## A comparison of formation energy, minimum direct gap and density in crystals that contain beryllium

Using SIESTA 5.4.2 with optB88-vdW, the formation energy, minimum direct gap and density were calculated for 6 crystals that contain beryllium, and the results are collected in the table below. It should be said that the mean atomic mass is taken from the formula and not from the calculations.

| crystal | mean atomic mass (u) | formation energy (eV/atom) | minimum direct gap (eV) | density (g/cm³) |
|---|---|---|---|---|
| ZnBeS2 (P3m1) | 35 | -1.00 | 3.3 | 3.31 |
| ZnBeO2 (P3m1) | 27 | -2.18 | 2.3 | 4.64 |
| ZnBeSe2 (P3m1) | 58 | -0.68 | 2.2 | 4.71 |
| Be2CdHgS4 (P3m1) | 57 | -0.76 | 0.7 | 4.80 |
| ZnBeTeSe (P3m1) | 70 | -0.50 | 1.5 | 5.03 |
| BeAu4O6 (R-3m) | 81 | -0.47 | 0.4 | 9.01 |

The minimum direct gap and the density tend to move in opposite directions, so a larger minimum direct gap usually comes with a lower density. ZnBeTeSe departs from this tendency: its minimum direct gap is larger than that of Be2CdHgS4 (1.5 eV against 0.7 eV), yet its density is higher (5.03 g/cm³ against 4.80 g/cm³). The series ZnBeO2 2.3 eV, ZnBeS2 3.3 eV, ZnBeSe2 2.2 eV changes only one element, which moves down a group of the periodic table. The minimum direct gap does not change in a single direction along it.